## Calculated lattice parameter c and minimum optical phonon frequency for crystals of the CdI2 type

Listed below are 10 crystals of the CdI2 type together with their lattice parameter c and minimum optical phonon frequency, each obtained from a PBE calculation in VASP.

```
crystal  c (Å)  min. optical phonon at Γ (cm⁻¹)
Ag2F      5.79                               77
Cu2Ir     6.39                               86
Co2Pd     6.30                               92
PtTe2     5.37                              102
Na2F      5.94                              105
MgSi2     4.90                              116
BaSi2     5.34                              136
SrSi2     5.16                              146
CaSi2     4.94                              174
V2C       4.53                              217
```

- The highest minimum optical phonon frequency in the table belongs to V2C (217 cm⁻¹). The lowest minimum optical phonon frequency belongs to Ag2F (77 cm⁻¹).
- There is a general tendency for the minimum optical phonon frequency to be lower where the lattice parameter c is larger, although the pattern is not strict.
- One departure from the trend involves Co2Pd and Ag2F. The lattice parameter c is 6.30 Å for Co2Pd and 5.79 Å for Ag2F, whereas the minimum optical phonon frequency is 92 cm⁻¹ and 77 cm⁻¹ respectively, so the minimum optical phonon frequency of Co2Pd is higher despite its larger lattice parameter c.
- Although the lattice parameter c of MgSi2 (4.90 Å) is close to that of CaSi2 (4.94 Å), their minimum optical phonon frequencies differ markedly: 116 cm⁻¹ against 174 cm⁻¹.
- Moving down the group within the series MgSi2 116 cm⁻¹, CaSi2 174 cm⁻¹, SrSi2 146 cm⁻¹, BaSi2 136 cm⁻¹, the minimum optical phonon frequency goes up at some steps and down at others.